Calculated density of states near the Fermi level and Fermi velocity of crystals of two elements

Here we look at 12 crystals of two elements. Their density of states near the Fermi level and Fermi velocity were calculated in Quantum ESPRESSO with r2SCAN, and the table below shows the results. Before these calculations, all structures were relaxed with a different method, PBEsol. The mean atomic mass is included for comparison. It follows from the formula rather than from any calculation.

| crystal | structure | DOS within 0.2 eV of the Fermi level (states/eV per atom) | mean atomic mass (u) | mean Fermi velocity (×10⁵ m/s) |
|---|---|---|---|---|
| TiW | Cmmm | 1.280 | 116 | 4.25 |
| TiTa | CsCl type | 1.904 | 114 | 3.90 |
| WN | WC type | 0.498 | 99 | 7.20 |
| TaC | WC type | 0.788 | 96 | 3.83 |
| NiRu3 | Pmmm | 1.148 | 90 | 3.94 |
| ZrSi | Cmmm | 0.406 | 60 | 5.17 |
| CoNi2 | CdI2 type | 1.017 | 59 | 3.54 |
| FeNi2 | CdI2 type | 0.762 | 58 | 4.15 |
| LiPd | R-3m | 0.301 | 57 | 7.85 |
| Al3Rh | Cu3Au type | 0.278 | 46 | 6.84 |
| NiSi | zinc blende | 0.447 | 43 | 9.12 |
| VAl | WC type | 0.551 | 39 | 3.95 |

As a rule, though not without exceptions, the crystals whose Fermi velocity is higher are those whose density of states near the Fermi level is lower. Not every pair follows the trend. Compare TiW and TaC: the Fermi velocity is 4.25 ×10⁵ m/s for TiW and 3.83 ×10⁵ m/s for TaC, while the density of states near the Fermi level is 1.280 states/eV per atom and 0.788 states/eV per atom, so here the density of states near the Fermi level is higher for the crystal whose Fermi velocity is higher. You will find one more exception when you look at NiSi and Al3Rh: the Fermi velocity of NiSi is higher, 9.12 ×10⁵ m/s against 6.84 ×10⁵ m/s, while its density of states near the Fermi level is still higher, 0.447 states/eV per atom compared with 0.278 states/eV per atom. TiTa and TaC have nearly equal Fermi velocities, 3.90 ×10⁵ m/s and 3.83 ×10⁵ m/s, yet quite different densities of states near the Fermi level, 1.904 states/eV per atom and 0.788 states/eV per atom.